Crystals that contain gallium: calculated density and volume per atom

Here are the density and volume per atom I calculated for 10 crystals that contain gallium, using MACE-MPA-0 as implemented in MACE. The column with the mean atomic mass needs no calculation, as it is fixed by the formula.

```
crystal    structure  mean atomic mass (u)  density (g/cm³)  volume per atom (Å³)
AlGaCuO4         R3m                 32.04              5.0                  10.6
ScGaInN3          Cm                 45.25              5.4                  14.0
Ga4AsPN2        P3m1                 51.60              5.1                  16.7
GaB3SbAs3       Ima2                 56.08              5.4                  17.1
Ga3Ir       P4_2/mnm                100.35              9.2                  18.0
Ga3InAs4       Pm-3m                 77.96              6.4                  20.3
Al2GaP3         P3m1                 36.10              2.9                  20.8
BaGaSnH         P3m1                 81.69              5.6                  24.3
Ga4Sb3As        Amm2                 89.89              5.3                  28.3
GaInTe3     P6_3/mmc                113.47              5.8                  32.7
```

The volume per atom and the mean atomic mass broadly go together here, so that a larger volume per atom usually comes with a higher mean atomic mass. An example that does not follow the pattern is Al2GaP3, whose volume per atom of 20.8 Å³ exceeds the 17.1 Å³ of GaB3SbAs3, while the mean atomic mass of Al2GaP3 (36.10 u) is lower than that of GaB3SbAs3 (56.08 u). BaGaSnH is likewise out of line when set next to Ga3Ir. It has the larger volume per atom of the two (24.3 Å³, against 18.0 Å³ for Ga3Ir), while its mean atomic mass of 81.69 u is lower than the 100.35 u found for Ga3Ir. GaInTe3 comes out with the largest volume per atom in the table (32.7 Å³), and AlGaCuO4 with the smallest volume per atom (10.6 Å³).